Calculated with LDA in GPAW 26.7.0, the lattice parameter a, density and formation energy of 9 crystals of space group Pm-3 are collected in the table below. The column for mean atomic mass follows from each formula and is not an output of the calculations.

| crystal | a (Å) | mean atomic mass (u) | density (g/cm³) | formation energy (eV/atom) |
|---|---|---|---|---|
| IrW7 | 4.9626 | 184.9 | 20.097 | 0.008 |
| Ta7Ir | 5.1338 | 182.4 | 17.904 | -0.215 |
| IrMo7 | 4.9286 | 108.0 | 11.982 | -0.030 |
| Nb6AuPt | 5.1128 | 118.7 | 11.797 | -0.290 |
| Mo6SiGe | 4.8484 | 84.6 | 9.855 | -0.299 |
| AlMo6Sn | 4.9599 | 90.2 | 9.818 | -0.125 |
| AlMo6Ge | 4.8788 | 84.4 | 9.656 | -0.247 |
| AlMo6Si | 4.8569 | 78.8 | 9.142 | -0.320 |
| Nb6GaGe | 5.0690 | 87.5 | 8.922 | -0.278 |

- The largest lattice parameter a in the table belongs to Ta7Ir (5.1338 Å), the smallest to Mo6SiGe (4.8484 Å).
- Lattice parameter a and mean atomic mass tend to rise together here, with some exceptions.
- Compare Nb6AuPt with IrW7. The lattice parameter a of Nb6AuPt is larger (5.1128 Å against 4.9626 Å), yet its mean atomic mass (118.7 u) is lower than that of IrW7 (184.9 u).
- For IrW7 and AlMo6Sn, lattice parameter a is almost identical at 4.9626 Å and 4.9599 Å, whereas mean atomic mass differs clearly, at 184.9 u and 90.2 u.
- Along the series AlMo6Si 4.8569 Å, AlMo6Ge 4.8788 Å, AlMo6Sn 4.9599 Å, one element moves down its group and the lattice parameter a rises at each step.
- For the 5 entries that contain molybdenum, the mean lattice parameter a comes to 4.8945 Å. For the rest it is 5.0695 Å.